# Films that contain vanadium: work function and density of states near the Fermi level

For 11 films that contain vanadium, the work function and density of states near the Fermi level below were calculated with PBEsol in Quantum ESPRESSO. The geometries come from an earlier relaxation with another method, PBE.

<table>
<tr><th>crystal</th><th>crystal structure</th><th>film</th><th>work function (eV)</th><th>DOS within 0.2 eV of the Fermi level (states/eV per atom)</th></tr>
<tr><td>TaV(100)</td><td>Cmmm</td><td>4.8 Å</td><td>3.7</td><td>1.0</td></tr>
<tr><td>TiTaV3(110)</td><td>–</td><td>8 Å, Ti at the surface</td><td>3.8</td><td>1.5</td></tr>
<tr><td>V2CN(110)</td><td>P4/mmm</td><td>4.1 Å</td><td>3.9</td><td>1.0</td></tr>
<tr><td>TaNbV3(110)</td><td>–</td><td>8 Å, Nb at the surface</td><td>4.1</td><td>1.3</td></tr>
<tr><td>VB(001)</td><td>–</td><td>9 Å, V at the surface</td><td>4.1</td><td>0.5</td></tr>
<tr><td>TaV4(110)</td><td>–</td><td>8 Å, V at the surface</td><td>4.3</td><td>1.5</td></tr>
<tr><td>V2WB3(001)</td><td>–</td><td>9 Å, W at the surface</td><td>4.4</td><td>0.6</td></tr>
<tr><td>VAl3(100)</td><td>I4/mmm</td><td>9.4 Å</td><td>4.5</td><td>0.6</td></tr>
<tr><td>VReSi4(100)</td><td>C2/m</td><td>7.7 Å</td><td>4.5</td><td>0.7</td></tr>
<tr><td>V2SeO3(100)</td><td>–</td><td>9 Å, Se at the surface</td><td>5.2</td><td>0.5</td></tr>
<tr><td>VO2(100)</td><td>–</td><td>9 Å, O at the surface</td><td>5.9</td><td>0.4</td></tr>
</table>

For the 4 crystals that contain tantalum, the mean density of states near the Fermi level is 1.3 states/eV per atom. For the rest it is 0.6 states/eV per atom. Crystals with a higher density of states near the Fermi level mostly have a smaller work function. The tendency does not hold for VReSi4(100) against VB(001). With a density of states near the Fermi level of 0.7 states/eV per atom against 0.5 states/eV per atom, VReSi4(100) still has a work function of 4.5 eV, which is larger than the 4.1 eV of VB(001). Likewise, TaV4(110) has a higher density of states near the Fermi level than TaV(100), 1.5 states/eV per atom compared with 1.0 states/eV per atom, and still its work function is larger, 4.3 eV compared with 3.7 eV.